Calculations with AK13, performed in VASP, provide the minimum direct gaps of the 14 crystals of three elements tabulated below. The geometries were not optimized with the present method. They had been relaxed with r2SCAN in advance. The mean atomic mass in the table is not a calculated result but follows directly from the chemical formula.

| crystal | structure | mean atomic mass (u) | minimum direct gap (eV) |
|---|---|---|---|
| NbCu3Se4 | I-42m | 74.93 | 0.40 |
| NbCu3S4 | I-42m | 51.47 | 0.53 |
| Ga3AlAs4 | P3m1 | 66.98 | 1.52 |
| NbRuSb | half-Heusler | 105.25 | 1.57 |
| MgCd2O3 | P-3m1 | 49.52 | 1.72 |
| NbRuAs | half-Heusler | 89.63 | 1.76 |
| ZrIrSb | half-Heusler | 135.07 | 2.02 |
| AlGa3P4 | P3m1 | 45.01 | 2.44 |
| Sc2AlN3 | P-3m1 | 26.49 | 2.45 |
| CaAl2C2 | P-3m1 | 23.61 | 2.49 |
| Sc2InN3 | P-3m1 | 41.13 | 2.62 |
| MgZn2O3 | P-3m1 | 33.84 | 2.93 |
| CdCN2 | R-3m | 38.11 | 4.11 |
| CaSnO3 | R-3 | 41.36 | 4.73 |

In general, the mean atomic mass is lower where the minimum direct gap is larger. The trend does not hold for all pairs. The minimum direct gap of ZrIrSb is larger than that of NbCu3S4 (2.02 eV against 0.53 eV), but its mean atomic mass is higher (135.07 u against 51.47 u). CaSnO3 and Sc2AlN3 also depart from the tendency. The minimum direct gap of CaSnO3 is larger (4.73 eV compared with 2.45 eV), but its mean atomic mass is higher, at 41.36 u against 26.49 u for Sc2AlN3.